The table lists maximum atomic spin moments for 15 crystals of space group P-3m1, calculated with LDA in FLEUR. Geometries come from an earlier relaxation with PBE+D3(BJ). The mean atomic mass is fixed by the formula and is not a result of the runs.

| crystal | mean atomic mass (u) | max. spin moment of an atom (μB) |
|---|---|---|
| TiVS4 | 37.8 | 0.000 |
| VTeS | 70.2 | 0.000 |
| VReS4 | 60.9 | 0.000 |
| VGeSe4 | 73.2 | 0.517 |
| VPtSe2S2 | 78.0 | 0.797 |
| Ti2VSnSe8 | 74.8 | 0.967 |
| HfVSe4 | 90.9 | 0.973 |
| ZrVSe2S2 | 60.7 | 1.033 |
| VSn2S6 | 53.4 | 1.035 |
| VSnSe2S2 | 65.3 | 1.085 |
| VSnSe4 | 80.9 | 1.125 |
| Hf2VSnSe8 | 96.5 | 1.170 |
| Zr2VSnSe8 | 82.0 | 1.176 |
| VPt3Se8 | 105.7 | 1.416 |
| VPt2Te2Se4 | 112.5 | 1.466 |

On the whole, mean atomic mass follows maximum atomic spin moment: the larger the maximum atomic spin moment, the higher the mean atomic mass, with exceptions. VSn2S6 and VGeSe4 go against this: VSn2S6 has the larger maximum atomic spin moment (1.035 μB against 0.517 μB) but the lower mean atomic mass (53.4 u against 73.2 u).